Computed change in volume per atom and distance to the site's neighbours of point defects in crystals that contain oxygen

This table holds change in volume per atom and distance to the site's neighbours of 12 point defects in crystals that contain oxygen. None of it is measured. I calculated everything with PET-OMat-S+D3(BJ) in UPET.

```
crystal    crystal structure                                                                 defect  change in volume (%)  mean distance to neighbours (Å)
SnP2O6                    R3                                                               12.5% Si                 -1.35                           1.6309
ScNbO4                  P2/c                                             Ge-doped, cell of 48 atoms                 -1.24                           1.9527
AlIn3O6                   R3                                             Ge-doped, cell of 40 atoms                 -1.16                           1.9957
NaLiTa2O6                 R3                                             Ti-doped, cell of 40 atoms                 -0.54                           1.9909
NbInO4                  P2/c                                             Sn-doped, cell of 24 atoms                  0.60                           2.0920
MgZnO2                  P3m1                                                                 25% Ga                  1.67                           1.9763
InCuO2                  R-3m                                             Hg-doped, cell of 28 atoms                  1.78                           2.3740
LiAlO2                  R-3m  Pb-doped, −0.75% biaxial strain in the (0001) plane, cell of 28 atoms                  2.98                           2.1965
CaAl2O4               P2_1/m                                                                3.12% P                  3.84                           2.2360
K2TaNbO6              P4/mmm                                             Cl-doped, cell of 30 atoms                  4.06                           2.4421
Sr3SiO                  Pnma                                                                12.5% P                  4.41                           2.7974
MgZnW2O8                  P2                                             Cl-doped, cell of 24 atoms                  5.65                           2.3354
```

A larger distance to the site's neighbours tends to go with a larger change in volume per atom, though not in every case. Ge-doped AlIn3O6 and MgZnO2 with 25% Ga go against this. Ge-doped AlIn3O6 has the larger distance to the site's neighbours (1.9957 Å against 1.9763 Å), yet its change in volume per atom is smaller: -1.16 % against 1.67 %.